### Surface energy and mean nearest-neighbour distance computed for a set of films with (10-10) faces

This table collects calculated surface energy and mean nearest-neighbour distance for 7 films with (10-10) faces, obtained with SevenNet-0+D3(BJ) in SevenNet 0.13.0.

| crystal | crystal structure | film | surface energy (J/m²) | mean nearest-neighbour distance (Å) |
|---|---|---|---|---|
| AlN(10-10) | wurtzite | 8.1 Å | 2.53 | 1.819 |
| BP(10-10) | wurtzite | 11.1 Å | 1.57 | 1.913 |
| MgO(10-10) | wurtzite | 11.4 Å | 1.63 | 1.933 |
| SiGe2Pb3C6(10-10) | P31m | 15.6 Å | 0.83 | 2.026 |
| AlAs(10-10) | wurtzite | 10.4 Å | 0.77 | 2.424 |
| ZnTe(10-10) | wurtzite | 11.1 Å | 0.41 | 2.598 |
| CdTe(10-10) | wurtzite | 4.0 Å | 0.28 | 2.781 |

Of all entries, CdTe(10-10) has the largest mean nearest-neighbour distance (2.781 Å) and AlN(10-10) the smallest mean nearest-neighbour distance (1.819 Å). Most crystals with a larger mean nearest-neighbour distance show a lower surface energy. The tendency does not hold for MgO(10-10) and BP(10-10). Although MgO(10-10) has a larger mean nearest-neighbour distance, 1.933 Å against 1.913 Å, its surface energy of 1.63 J/m² is higher than the 1.57 J/m² of BP(10-10).